### Crystals that contain oxygen: maximum atomic spin moments

The table below lists the maximum atomic spin moments of 13 crystals that contain oxygen, calculated with LAK in VASP 6.6.1. All calculations started from structures that had been relaxed with r2SCAN. Unlike the other columns, the mean atomic mass followed directly from the formula.

```
crystal   structure  mean atomic mass (u)  max. spin moment of an atom (μB)
MgMn2O4      I4_1/a                  28.3                              3.74
Sr3Mn2O8       R-3m                  38.5                              1.73
FeHO2          Cmcm                  22.2                              4.21
Sr2MnO4      I4/mmm                  42.0                              2.77
Fe2PO5     I4_1/amd                  27.8                              3.94
Mg3FeO4       Pm-3m                  24.1                              3.67
NiWPb2O6      Fm-3m                  75.3                              1.73
CaRuO3       I4/mcm                  37.8                              1.42
TiCu3O4        P2/m                  37.8                              0.65
La3TiO6       P-62m                  56.1                              0.56
Mn2CdO4      I4_1/a                  40.9                              3.76
MnSe2O6      P2_1/c                  34.3                              2.89
MgFe3O4       Pm-3m                  32.0                              3.69
```

The maximum atomic spin moment was largest for FeHO2 (4.21 μB) and smallest for La3TiO6 (0.56 μB). The maximum atomic spin moment and the mean atomic mass mostly moved in opposite directions: where the maximum atomic spin moment was larger, the mean atomic mass was usually lower. The trend did not hold for Mn2CdO4 and MnSe2O6: Mn2CdO4 had the larger maximum atomic spin moment (3.76 μB, against 2.89 μB for MnSe2O6), but its mean atomic mass, 40.9 u, was higher than that of MnSe2O6, 34.3 u. We saw the same kind of deviation for Sr2MnO4 and TiCu3O4. Here Sr2MnO4 showed the larger maximum atomic spin moment (2.77 μB, compared with 0.65 μB for TiCu3O4), but the mean atomic mass computed for Sr2MnO4, 42.0 u, was higher than the 37.8 u computed for TiCu3O4. The mean maximum atomic spin moment was 3.88 μB among the 4 crystals that contain iron and 2.14 μB among the rest.